**Crystals that contain phosphorus: elastic constant C11, density and elastic constant C44**

The table lists the elastic constant C11, density and elastic constant C44 of 14 crystals that contain phosphorus, calculated with PET-MAD-S 1.6 in UPET.

\begin{tabular}{lrrr}
\hline
crystal & C11 (GPa) & density (g/cm³) & C44 (GPa) \\
\hline
TaNbP2 (P-6m2) & 261.3 & 8.800 & 167 \\
In4As3P (P-43m) & 78.7 & 5.354 & 35 \\
Al4InAs3P2 (R3m) & 126.7 & 3.684 & 34 \\
Ga5Sb3P2 (R3m) & 105.8 & 5.084 & 32 \\
AlGaInP3 (I4mm) & 165.6 & 4.347 & 42 \\
Na6PN (P-6m2) & 36.7 & 1.933 & 6 \\
Y3InP4 (Pm-3m) & 181.2 & 4.615 & 30 \\
Mg2Cu2AsP (P-6m2) & 166.0 & 4.799 & 6 \\
Hf2AsP (P6\_3/mmc) & 214.2 & 10.302 & 127 \\
Ta4NbP5 (P-6m2) & 249.8 & 10.235 & 163 \\
TaNb6P7 (P-6m2) & 262.6 & 7.111 & 163 \\
Ga2InP3 (I-4m2) & 138.8 & 4.375 & 55 \\
MoP (I4\_1md) & 343.9 & 7.288 & 111 \\
In5Sb3AsP (R3m) & 80.3 & 5.481 & 20 \\
\hline
\end{tabular}

The elastic constant C44 averages 164 GPa among the 3 crystals that contain niobium and 45 GPa among the others. As a rule, the elastic constant C44 is higher where the elastic constant C11 is higher. The tendency fails for Mg2Cu2AsP compared with In4As3P: elastic constant C11 166.0 GPa against 78.7 GPa, yet elastic constant C44 6 GPa against 35 GPa, so its elastic constant C44 is lower despite its higher elastic constant C11. Another exception concerns Y3InP4, whose elastic constant C11 of 181.2 GPa is higher than the 138.8 GPa of Ga2InP3, but whose elastic constant C44 of 30 GPa is lower than the 55 GPa of Ga2InP3.